# Calculated gap between filled and empty levels, change in volume per atom and distance to the site's neighbours of point defects in crystals that contain aluminium

Calculations with PBEsol in the unnamed code gave the gap between filled and empty levels, change in volume per atom and distance to the site's neighbours listed here for 11 point defects in crystals that contain aluminium.

```
crystal      crystal structure                      defect  gap between filled and empty levels (eV)  change in volume (%)  mean distance to neighbours (Å)
AlBiO3                     R3c  Ga-doped, cell of 40 atoms                                      2.83                 1.142                           1.9803
NbAlO4                    C2/m   S-doped, cell of 48 atoms                                      2.75                 2.408                           2.1969
Al4CdP4Se                  R3m   S-doped, cell of 40 atoms                                      1.47                -0.633                           2.4667
AlCuSe2                  I-42d   S-doped, cell of 32 atoms                                      0.98                -1.024                           2.2787
YAl2InN4                 P-42m                     6.25% C                                      0.77                 0.699                           2.1277
Al3GaO6                     Cm   N-doped, cell of 40 atoms                                      0.43                 0.584                           1.9911
GaAlN2                     R3m                    8.33% Sn                                      0.00                 1.688                           2.0833
InAlN2                      Cm   O-doped, cell of 36 atoms                                      0.00                 0.632                           2.0753
Al4Ga2As3P3               P3m1  Be-doped, cell of 48 atoms                                      0.00                -1.234                           2.2337
AlGa3In4N8                  Cm  Cd-doped, cell of 32 atoms                                      0.00                -0.003                           2.2081
Al2Ga2As3P               P-4m2  Se-doped, cell of 32 atoms                                      0.00                 1.022                           2.5432
```

The mean gap between filled and empty levels is 2.00 eV for the 3 crystals that contain oxygen and 0.40 eV for the others. Sorting the crystals by change in volume per atom reveals no clear pattern in the gap between filled and empty levels.